**A computational survey of Fermi velocity and volume per atom in crystals that contain antimony**

Calculated values of the Fermi velocity and volume per atom are presented for 9 crystals that contain antimony. The calculations were carried out with GPAW 26.7.0 at the PBE level. The column for mean atomic mass is taken from the formula and is not a result of the calculations.

```
crystal,structure,mean Fermi velocity (×10⁵ m/s),volume per atom (Å³),mean atomic mass (u)
Fe3Sb,Cu3Au type,3.20,14.162,72
ZnPbSbP,Pmm2,4.29,29.069,106
MgCuSbBr,P4/mmm,4.40,23.384,72
BaSb2,Cmmm,4.66,37.088,127
NiAuSb2,P-3m1,6.74,20.907,125
GaSb,NiAs type,9.01,24.454,96
GaSb,P4/mmm,10.29,24.171,96
SbSe,rock salt,10.94,26.849,100
GaSb,rock salt,11.29,24.291,96
```

No clear relationship between the Fermi velocity and the volume per atom emerges from this table. Averaged over the 3 crystals that contain gallium, the Fermi velocity is 10.20 ×10⁵ m/s. For the other crystals the mean is 5.71 ×10⁵ m/s. The highest Fermi velocity in the table belongs to GaSb (rock salt) (11.29 ×10⁵ m/s), and the lowest to Fe3Sb (3.20 ×10⁵ m/s).